Here we compare 11 films that contain sulfur. We calculate their electron affinity and minimum direct gap with PBEsol+D3(BJ), using SIESTA.

| crystal | crystal structure | film | electron affinity (eV) | minimum direct gap (eV) |
|---|---|---|---|---|
| CaSO4(110) | F-43m | 6.0 Å | 2.1 | 5.4 |
| CdZnS2(11-20) | P3m1 | 5.9 Å | 3.6 | 2.5 |
| KBiS2(11-20) | R-3m | 4.2 Å | 2.0 | 2.5 |
| Zn3Cd2S5(11-20) | R3m | 7.8 Å | 3.8 | 2.4 |
| Zn3SeS2(010) | Imm2 | 11.6 Å | 3.6 | 2.2 |
| CdS(11-20) | wurtzite | 8.3 Å | 4.0 | 2.1 |
| MgHgS2(11-20) | R3m | 8.1 Å | 4.3 | 1.9 |
| Cd2HgS3(11-20) | P3m1 | 6.2 Å | 3.9 | 1.6 |
| La3Ga3S2O7(100) | – | 8 Å, S at the surface | 4.8 | 1.6 |
| HgS(110) | zinc blende | 8.3 Å | 4.7 | 1.0 |
| In2S3(11-20) | R-3c | 6.6 Å | 5.2 | 0.8 |

Of all entries, In2S3(11-20) shows the largest electron affinity (5.2 eV), while KBiS2(11-20) shows the smallest electron affinity (2.0 eV). On the whole, the crystals with the larger minimum direct gap have the smaller electron affinity. Compare MgHgS2(11-20) and Cd2HgS3(11-20). The minimum direct gap of MgHgS2(11-20) is larger, 1.9 eV against 1.6 eV, but its electron affinity is larger: 4.3 eV against 3.9 eV.